Density of states near the Fermi level, band gap and volume per atom of crystals of space group Cm

The table holds calculated density of states near the Fermi level, band gap and volume per atom. It covers 9 crystals of space group Cm. The calculations used rev-vdW-DF2 in Quantum ESPRESSO 7.5. The mean atomic mass is not a calculated result. It follows from the formula.

```
crystal    DOS within 0.2 eV of the Fermi level (states/eV per atom)  band gap (eV)  volume per atom (Å³)  mean atomic mass (u)
HfCu2SnO4                                                        0.2           0.00                 13.65                 61.04
Cu2GeSnO4                                                        0.3           0.00                 15.39                 47.80
ReMoS4                                                           0.5           0.00                 17.66                 68.40
Mg2CdGeS4                                                        0.0           0.00                 19.02                 45.24
Fe2AsPSe6                                                        0.7           0.00                 20.76                 69.14
HfWSe4                                                           0.5           0.00                 22.23                113.04
CdPbS2                                                           0.1           0.00                 23.93                 95.93
Hf2WTe3S3                                                        0.6           0.00                 23.95                113.31
GeTe3S                                                           0.3           0.00                 29.08                 97.50
```

In most cases a larger volume per atom goes with a higher mean atomic mass. This is a tendency, not a law. Not every pair fits. For Mg2CdGeS4 the volume per atom is 19.02 Å³ and the mean atomic mass is 45.24 u. For HfCu2SnO4 they are 13.65 Å³ and 61.04 u. The mean atomic mass of Mg2CdGeS4 is lower, although its volume per atom is larger. Split the table. The 5 crystals that contain sulfur average 22.73 Å³ in volume per atom. The others average 18.01 Å³.